## Point defects in crystals that contain selenium: distance to the site's neighbours and change in volume per atom

Below, 20 point defects in crystals that contain selenium with their distance to the site's neighbours and change in volume per atom, each value calculated at the r2SCAN+D3(BJ) level in the unnamed code.

```json
[
  {"crystal": "Se", "crystal structure": "P3_121", "defect": "11.1% Al", "mean distance to neighbours (Å)": 2.537, "change in volume (%)": -16.2},
  {"crystal": "Zr2HfTe2Se2S2", "crystal structure": "C2", "defect": "Ta-doped, cell of 27 atoms", "mean distance to neighbours (Å)": 2.632, "change in volume (%)": -2.0},
  {"crystal": "Sb2Te2Se", "crystal structure": "R-3m", "defect": "Mn-doped, cell of 35 atoms", "mean distance to neighbours (Å)": 2.808, "change in volume (%)": -1.6},
  {"crystal": "GaSe", "crystal structure": "P6_3/mmc", "defect": "Ni-doped, cell of 32 atoms", "mean distance to neighbours (Å)": 2.318, "change in volume (%)": -1.2},
  {"crystal": "InSe", "crystal structure": "P6_3/mmc", "defect": "Cd-doped, cell of 32 atoms", "mean distance to neighbours (Å)": 2.669, "change in volume (%)": -0.7},
  {"crystal": "GaIn3TeSe3", "crystal structure": "P3m1", "defect": "8.33% Si", "mean distance to neighbours (Å)": 2.421, "change in volume (%)": -0.7},
  {"crystal": "Hf2TeSe2S", "crystal structure": "P3m1", "defect": "11.1% Br", "mean distance to neighbours (Å)": 2.792, "change in volume (%)": -0.4},
  {"crystal": "HfSe2", "crystal structure": "CdI2 type", "defect": "11.1% In", "mean distance to neighbours (Å)": 2.747, "change in volume (%)": -0.2},
  {"crystal": "NbWSe2S2", "crystal structure": "Pm", "defect": "12.5% P", "mean distance to neighbours (Å)": 2.427, "change in volume (%)": -0.2},
  {"crystal": "WMoSe2S2", "crystal structure": "P3m1", "defect": "Nb-doped, cell of 48 atoms", "mean distance to neighbours (Å)": 2.496, "change in volume (%)": 0.1},
  {"crystal": "Ti3SeS5", "crystal structure": "P3m1", "defect": "Cl-doped, cell of 36 atoms", "mean distance to neighbours (Å)": 2.530, "change in volume (%)": 0.3},
  {"crystal": "ZrTiSe4", "crystal structure": "P2/m", "defect": "6.25% Bi", "mean distance to neighbours (Å)": 2.949, "change in volume (%)": 0.6},
  {"crystal": "TaSe2", "crystal structure": "P-6m2", "defect": "Bi-doped, cell of 36 atoms", "mean distance to neighbours (Å)": 3.018, "change in volume (%)": 0.8},
  {"crystal": "ZrHfTe2Se2", "crystal structure": "P3m1", "defect": "I-doped, cell of 24 atoms", "mean distance to neighbours (Å)": 2.973, "change in volume (%)": 1.4},
  {"crystal": "NbW2Se2S4", "crystal structure": "Cm", "defect": "Br-doped, cell of 27 atoms", "mean distance to neighbours (Å)": 2.585, "change in volume (%)": 1.6},
  {"crystal": "Cu2ZnSnSe4", "crystal structure": "I-4", "defect": "Ga-doped, cell of 32 atoms", "mean distance to neighbours (Å)": 2.445, "change in volume (%)": 2.3},
  {"crystal": "Al3CuP2Se2", "crystal structure": "P-4m2", "defect": "Sn-doped, cell of 32 atoms", "mean distance to neighbours (Å)": 2.562, "change in volume (%)": 2.4},
  {"crystal": "NbSeS", "crystal structure": "Pm", "defect": "8.33% Bi", "mean distance to neighbours (Å)": 2.802, "change in volume (%)": 2.9},
  {"crystal": "Mo4Se5S3", "crystal structure": "Cm", "defect": "Sb-doped, cell of 24 atoms", "mean distance to neighbours (Å)": 2.631, "change in volume (%)": 3.8},
  {"crystal": "MoSe2", "crystal structure": "P6_3/mmc", "defect": "12.5% Ca", "mean distance to neighbours (Å)": 2.707, "change in volume (%)": 3.8}
]
```

Knowing the distance to the site's neighbours of a crystal here tells you little about its change in volume per atom. Se with 11.1% Al and Sn-doped Al3CuP2Se2 have nearly the same distance to the site's neighbours (2.537 Å and 2.562 Å) but clearly different change in volume per atom (-16.2 % and 2.4 %).